**Band gaps of crystals of three elements**

For 11 crystals of three elements, the table reports the band gaps. These are calculated values: VASP was used with optB88-vdW throughout. Structural relaxation was done beforehand with r2SCAN+D3(BJ), and the values here were calculated on those structures. The mean atomic mass depends only on the formula and is listed for reference, not as a calculated result.

```
crystal           mean atomic mass (u)  band gap (eV)
TeH3C4 (P2_1/c)                  22.33           1.91
WMo3S8 (Imm2)                    60.68           0.89
NbBr3O (C2/m)                    69.72           1.35
ZnSi2H6 (P2_1/c)                 14.18           2.50
TaMo3S8 (P-6m2)                  60.44           0.00
MgCu2F12 (P-4m2)                 25.29           0.25
PtTeS (P3m1)                    118.25           0.00
H2Se6C7 (P-1)                    37.33           0.80
Ti4Te3Se5 (Pm)                   80.76           0.00
H3SeC4 (P2_1/c)                  16.25           2.29
TaWS4 (R3m)                      82.17           0.00
```

For the 4 crystals in the table that contain hydrogen, the band gap averages 1.88 eV, while the remaining crystals average 0.36 eV. As a general tendency, the band gap is smaller where the mean atomic mass is higher. Compare NbBr3O with MgCu2F12. Although NbBr3O has the higher mean atomic mass (69.72 u, against 25.29 u for MgCu2F12), its band gap of 1.35 eV is larger than the 0.25 eV of MgCu2F12.